# Computed values of density and volume per atom in crystals that contain nitrogen

The workflow computed density and volume per atom for 10 crystals that contain nitrogen. It used PBE as the method and VASP as the program. The results are collected in the following table. The chemical formula alone gives the mean atomic mass. It is listed for reference, not as a calculated result.

| crystal | mean atomic mass (u) | density (g/cm³) | volume per atom (Å³) |
|---|---|---|---|
| VN (P4/nmm) | 32.5 | 6.16 | 8.8 |
| NbMoN2 (Pnnm) | 54.2 | 8.59 | 10.5 |
| YAl2Ga2N5 (Cm) | 35.2 | 5.58 | 10.5 |
| Ta2VN3 (P-62m) | 75.8 | 11.46 | 11.0 |
| Zr2HfTiN4 (P2/m) | 58.1 | 8.44 | 11.4 |
| Hf3NbN4 (Cmmm) | 85.6 | 12.40 | 11.5 |
| Ta5NbN6 (Imm2) | 90.1 | 12.97 | 11.5 |
| Zr2HfSi2GeN8 (Pm) | 43.0 | 5.05 | 14.1 |
| GaIn3N4 (P-43m) | 58.8 | 6.54 | 14.9 |
| InAgIN (I2_12_12_1) | 90.9 | 6.01 | 25.1 |

Of all crystals in the table, InAgIN has the largest volume per atom, with 25.1 Å³. VN has the smallest, with 8.8 Å³. Sorting by volume per atom gives a rough picture of the mean atomic mass. Crystals with a larger volume per atom mostly also have a higher mean atomic mass. The tendency does not hold for every pair. For Zr2HfSi2GeN8, the volume per atom is larger than for Ta2VN3 (14.1 Å³ and 11.0 Å³), but the mean atomic mass is lower (43.0 u and 75.8 u). Zr2HfTiN4 and Hf3NbN4 stand close together in volume per atom, at 11.4 Å³ and 11.5 Å³. In mean atomic mass they are clearly apart, at 58.1 u and 85.6 u.